The table listed the band gap on the k-point mesh and maximum atomic spin moment of 17 crystals that contain oxygen, calculated with r2SCAN in VASP. Structural relaxation had been carried out earlier with a different method, PBE+U. Gaps under 0.1 eV are given as zero.

```
crystal,gap on the k-point mesh (eV),max. spin moment of an atom (μB)
Ca4CrRe2O12 (R-3m),0.0,2.57
Cr9Ag2O19 (C2/m),0.0,2.55
K2Mn3PdO6 (R-3m),0.0,3.48
Zn2Co3NiO8 (R-3m),0.0,1.16
FeReO4 (C2/m),0.0,3.97
Ba3TiV2O9 (P-3m1),0.0,2.01
AlFe2O4 (R3m),0.0,3.99
KCrAgO3 (Cmcm),0.0,2.08
Ca3TiMn2O8 (P1),0.1,3.72
V2FeCoO6 (P-1),0.2,3.75
Rb4Cr2NiO6 (C2/m),0.4,2.79
VRhO3 (R3c),0.4,1.80
NaCoGeO4 (P6_222),0.7,3.01
RbLiNiO2 (Cccm),1.3,1.54
Sr4Fe2O7 (Cmce),1.8,3.89
Li2NiOF2 (P4/nmm),2.4,1.61
Al4NiO7 (Cmcm),2.6,1.72
```

- The band gap on the k-point mesh of a crystal here gave no useful indication of its maximum atomic spin moment.
- The maximum atomic spin moment ranged from 1.16 μB for Zn2Co3NiO8 to 3.99 μB for AlFe2O4.
- For the 4 crystals that contain iron, the mean maximum atomic spin moment came to 3.90 μB. The remaining crystals averaged 2.31 μB.